This table holds the calculated Fermi velocity and density of states near the Fermi level of 6 crystals with the rock-salt structure. The calculations were done in FLEUR MaX-R8.1 at the PBE level. For the geometry, we used structures that had already been relaxed with PBEsol. The mean atomic mass in the table is not a calculated result. It follows directly from the formula.

```
crystal	mean Fermi velocity (×10⁵ m/s)	DOS within 0.2 eV of the Fermi level (states/eV per atom)	mean atomic mass (u)
TiN	7.225	0.408	30.9
TiSi	3.494	0.293	38.0
ScS	7.430	0.513	38.5
TiP	5.231	0.628	39.4
CuO	4.656	0.727	39.8
MnAs	6.336	0.617	64.9
```

In most cases, the crystal with the higher density of states near the Fermi level also has the higher mean atomic mass. An exception: TiN has a density of states near the Fermi level of 0.408 states/eV per atom and TiSi one of 0.293 states/eV per atom, so the density of states near the Fermi level of TiN is higher. Even so, the mean atomic mass of TiN (30.9 u) is lower than that of TiSi (38.0 u). TiP has a density of states near the Fermi level of 0.628 states/eV per atom and MnAs one of 0.617 states/eV per atom, nearly the same. The mean atomic mass, however, comes out as 39.4 u for TiP and 64.9 u for MnAs.